Table of formation energy and minimum direct gap for crystals that contain oxygen

This table holds calculated values for 7 crystals that contain oxygen. It gives their formation energy and minimum direct gap. MS1 in VASP was used.

| crystal | formation energy (eV/atom) | minimum direct gap (eV) |
|---|---|---|
| BaSrSb2O6 (Cm) | −2.121 | 1.776 |
| Ba3Ga2O6 (I4/mmm) | −2.419 | 1.784 |
| Ba3In2O6 (I4/mmm) | −2.275 | 1.789 |
| ZrPb2O4 (I4/mmm) | −2.018 | 2.080 |
| Ba2ZrO4 (I4/mmm) | −3.264 | 3.715 |
| Ca2ZrO4 (I4/mmm) | −3.195 | 3.895 |
| LaAlO3 (R-3c) | −3.477 | 4.600 |

- The formation energy and the minimum direct gap tend to move in opposite directions. A higher formation energy mostly goes with a smaller minimum direct gap.
- Compare ZrPb2O4 and Ba3Ga2O6. ZrPb2O4 has a higher formation energy, −2.018 eV/atom against −2.419 eV/atom. Yet its minimum direct gap is larger, 2.080 eV against 1.784 eV.
- The 4 crystals that contain barium have a mean minimum direct gap of 2.266 eV. The others have a mean of 3.525 eV.